Results for crystals of space group P6_3mc that contain selenium: lattice parameter a and effective hole mass

This table covers 9 crystals of space group P6_3mc that contain selenium. The lattice parameter a and effective hole mass shown for each were computed with r2SCAN+D3(BJ), and the runs were done in VASP.

| crystal | a (Å) | hole mass (mₑ) |
|---|---|---|
| In2TeSe | 4.1724 | 0.2 |
| GaInTeSe | 4.0315 | 0.2 |
| Ga2TeSe | 3.9174 | 0.3 |
| Ga2SeS | 3.6656 | 0.4 |
| Al2TeSe | 3.9108 | 0.4 |
| WSeS | 3.2326 | 0.7 |
| MoSeS | 3.2342 | 0.8 |
| MoTeSe | 3.4175 | 1.1 |
| SnSe2 | 3.8211 | 1.2 |

As a rule, the effective hole mass is smaller where the lattice parameter a is larger, with some exceptions. The trend does not hold for SnSe2 and WSeS. With 3.8211 Å against 3.2326 Å, SnSe2 has the larger lattice parameter a, and still its effective hole mass, at 1.2 mₑ, is larger than that of WSeS, at 0.7 mₑ. Crystals that contain sulfur, 3 in this table, average 3.3775 Å in lattice parameter a, while the others average 3.8784 Å. Along Al2TeSe 3.9108 Å, Ga2TeSe 3.9174 Å, In2TeSe 4.1724 Å, where one element moves down its group and the rest stays the same, the lattice parameter a goes up at every step. In this table, In2TeSe has the largest lattice parameter a, at 4.1724 Å, and WSeS the smallest, at 3.2326 Å.